Listed below are 12 crystals that contain gallium with their minimum direct gaps. The values were calculated in the unnamed plane-wave code at the HSE06 level. Structural relaxation had been done beforehand with PBE. The mean atomic mass in the table was not a result of the calculations but followed from the formula.

| crystal | structure | mean atomic mass (u) | minimum direct gap (eV) |
|---|---|---|---|
| Ga3In2As5 | C2 | 81.3 | 0.6 |
| Al2GaBiSb4 | P-4m2 | 102.5 | 0.8 |
| Ga2In3N5 | R3m | 55.4 | 0.9 |
| GaCd2CuS4 | I-42m | 60.8 | 1.8 |
| Sc4GaN5 | R-3m | 32.0 | 2.5 |
| ScGaCu2O4 | P-3m1 | 38.2 | 3.3 |
| AlGaIn2O6 | P-6m2 | 42.2 | 3.5 |
| La2ScGaO6 | P-6m2 | 48.8 | 4.7 |
| AlGaO3 | Cm | 28.9 | 4.9 |
| LaGaO3 | R-3c | 51.3 | 5.2 |
| GaBO3 | R-3c | 25.7 | 5.7 |
| ScGaSi2O7 | C2 | 25.7 | 5.9 |

The calculated minimum direct gap was largest for ScGaSi2O7 (5.9 eV) and smallest for Ga3In2As5 (0.6 eV). Where the minimum direct gap was larger, the mean atomic mass was usually lower. The tendency did not hold for LaGaO3 and Sc4GaN5. LaGaO3 had a minimum direct gap of 5.2 eV and a mean atomic mass of 51.3 u, while Sc4GaN5 had 2.5 eV and 32.0 u, so the larger minimum direct gap came with the higher mean atomic mass. The values for La2ScGaO6 and ScGaCu2O4 did not follow the tendency either. The minimum direct gap was 4.7 eV for La2ScGaO6 and 3.3 eV for ScGaCu2O4, so it was larger for La2ScGaO6, and yet the mean atomic mass of La2ScGaO6, at 48.8 u, was higher than the 38.2 u of ScGaCu2O4. A mean minimum direct gap of 4.7 eV was found for the 7 crystals that contain oxygen, compared with 1.3 eV for the remaining ones.